Table of longitudinal speed of sound and shear modulus for crystals of space group P6_3/mmc

This table gives longitudinal speed of sound and shear modulus for 10 crystals of space group P6_3/mmc. The values are not measured. They were calculated with LDA, using GPAW 26.7.0.

\begin{tabular}{lrr}
\hline
crystal & longitudinal speed of sound (km/s) & shear modulus (GPa) \\
\hline
NaAuSe & 2.9 & 13 \\
BaLiBi & 3.2 & 25 \\
Al & 6.6 & 30 \\
BaLiAs & 4.2 & 31 \\
Li3As & 5.7 & 34 \\
BaAgAs & 3.9 & 35 \\
SrAgAs & 4.2 & 38 \\
KNbO2 & 7.4 & 106 \\
TiBeSi & 8.8 & 114 \\
TaBeSi & 6.2 & 130 \\
\hline
\end{tabular}

When the crystals are compared by shear modulus, those with a higher shear modulus mostly also have a higher longitudinal speed of sound. SrAgAs and Al do not follow this tendency. SrAgAs has the higher shear modulus (38 GPa against 30 GPa), but its longitudinal speed of sound is lower (4.2 km/s against 6.6 km/s). A further exception is TaBeSi compared with KNbO2. The shear modulus of TaBeSi is higher (130 GPa versus 106 GPa), while its longitudinal speed of sound is lower (6.2 km/s versus 7.4 km/s). Among these crystals, the shear modulus ranges from 13 GPa for NaAuSe to 130 GPa for TaBeSi.